### Calculated maximum zone-centre phonon frequency without LO shift, volume per atom and density of crystals of space group P6_3/mmc

The table below lists the maximum zone-centre phonon frequency without LO shift, volume per atom and density of 15 crystals of space group P6_3/mmc, which I calculated with PET-OMat-S in UPET. Note on the mean atomic mass: it follows from the formula and does not depend on the calculations.

<table>
<tr><th>crystal</th><th>max. phonon at Γ, no LO shift (cm⁻¹)</th><th>volume per atom (Å³)</th><th>density (g/cm³)</th><th>mean atomic mass (u)</th></tr>
<tr><td>Na2LiSn</td><td>273.6</td><td>27.325</td><td>2.6</td><td>42.91</td></tr>
<tr><td>Na2MgSn</td><td>227.6</td><td>28.078</td><td>2.8</td><td>47.25</td></tr>
<tr><td>MgO</td><td>521.0</td><td>11.388</td><td>2.9</td><td>20.15</td></tr>
<tr><td>TiC</td><td>581.3</td><td>12.171</td><td>4.1</td><td>29.94</td></tr>
<tr><td>CaCuAs</td><td>238.5</td><td>20.178</td><td>4.9</td><td>59.52</td></tr>
<tr><td>CaCuSb</td><td>206.8</td><td>23.552</td><td>5.3</td><td>75.13</td></tr>
<tr><td>MgSn3</td><td>152.9</td><td>26.073</td><td>6.1</td><td>95.11</td></tr>
<tr><td>NiAgO2</td><td>572.3</td><td>11.984</td><td>6.9</td><td>49.64</td></tr>
<tr><td>In</td><td>100.4</td><td>27.632</td><td>6.9</td><td>114.82</td></tr>
<tr><td>CrFeGe</td><td>282.5</td><td>13.088</td><td>7.6</td><td>60.16</td></tr>
<tr><td>CuMoN2</td><td>595.7</td><td>9.934</td><td>7.8</td><td>46.88</td></tr>
<tr><td>BaReO3</td><td>624.5</td><td>15.433</td><td>8.0</td><td>74.31</td></tr>
<tr><td>ZrBi</td><td>177.6</td><td>27.122</td><td>9.2</td><td>150.10</td></tr>
<tr><td>Au2B3</td><td>522.0</td><td>12.046</td><td>11.8</td><td>85.27</td></tr>
<tr><td>WN2</td><td>1078.2</td><td>9.718</td><td>12.1</td><td>70.62</td></tr>
</table>

Crystals with a higher maximum zone-centre phonon frequency without LO shift tend to have a smaller volume per atom, although the trend is not without exceptions. This does not hold for BaReO3 and MgO. Although the maximum zone-centre phonon frequency without LO shift of BaReO3 is higher (624.5 cm⁻¹ compared with 521.0 cm⁻¹), its volume per atom of 15.433 Å³ is larger than the 11.388 Å³ of MgO. Another exception concerns Na2LiSn and CaCuSb. Although the maximum zone-centre phonon frequency without LO shift of Na2LiSn is higher (273.6 cm⁻¹ compared with 206.8 cm⁻¹), its volume per atom (27.325 Å³) is larger than that of CaCuSb (23.552 Å³). Of the crystals in the table, 3 contain tin. Their mean volume per atom is 27.159 Å³, while that of the others is 16.187 Å³.